Band gap and volume per atom of crystals of three elements

The band gap and volume per atom reported here for 8 crystals of three elements are calculated values. I obtained them with r2SCAN+D4, as implemented in the unnamed code, and list them in the table.

| crystal | band gap (eV) | volume per atom (Å³) |
|---|---|---|
| NaLi3F4 (Pm-3m) | 9.00 | 9.23 |
| MgZnO2 (P-3m1) | 2.67 | 9.43 |
| ZnCd3O4 (C2/m) | 0.31 | 12.07 |
| CaAl4O7 (C2/c) | 4.82 | 12.32 |
| InCu3O2 (Cmme) | 0.00 | 14.90 |
| Mg3Cd3As4 (P-43m) | 0.45 | 24.12 |
| In6As5N (P31m) | 0.00 | 25.56 |
| GaIn3As4 (Pmm2) | 0.24 | 26.67 |

The mean band gap is 0.08 eV among the 3 crystals that contain indium and 3.45 eV among those that do not. Crystals with a larger volume per atom tend to have a smaller band gap, although the trend is not strict. The trend breaks down for GaIn3As4 relative to InCu3O2. Its volume per atom is larger, at 26.67 Å³ against 14.90 Å³, but its band gap is larger, at 0.24 eV against 0.00 eV.